### Calculated density and lattice parameter a for crystals of space group Fm-3m that contain tungsten

Below you will find 6 crystals of space group Fm-3m that contain tungsten. Their density and lattice parameter a were calculated with r2SCAN+rVV10, and VASP 6.6.1 was the program used.

```
crystal	density (g/cm³)	a (Å)
Sr2ZnWO6	6.90	7.9405
Ba2ZnWO6	7.74	8.1022
RbKW2O6	7.97	7.8847
ZnWPb2O6	10.03	7.9518
Cu7W	10.76	7.2930
Rh7W	13.58	7.6194
```

The largest lattice parameter a belongs to Ba2ZnWO6, at 8.1022 Å. At the other end sits Cu7W, whose lattice parameter a of 7.2930 Å is the smallest in the table. One trend stands out: when the lattice parameter a is larger, the density is in most cases lower.

Not every pair follows it. Compare Ba2ZnWO6 and Sr2ZnWO6: the lattice parameter a of Ba2ZnWO6 is 8.1022 Å, that of Sr2ZnWO6 is 7.9405 Å, but for the density we find 7.74 g/cm³ for Ba2ZnWO6 and 6.90 g/cm³ for Sr2ZnWO6, so the density of Ba2ZnWO6 is higher. Compare Sr2ZnWO6 and ZnWPb2O6: their lattice parameter a is nearly the same (7.9405 Å and 7.9518 Å), but their density differs clearly (6.90 g/cm³ and 10.03 g/cm³).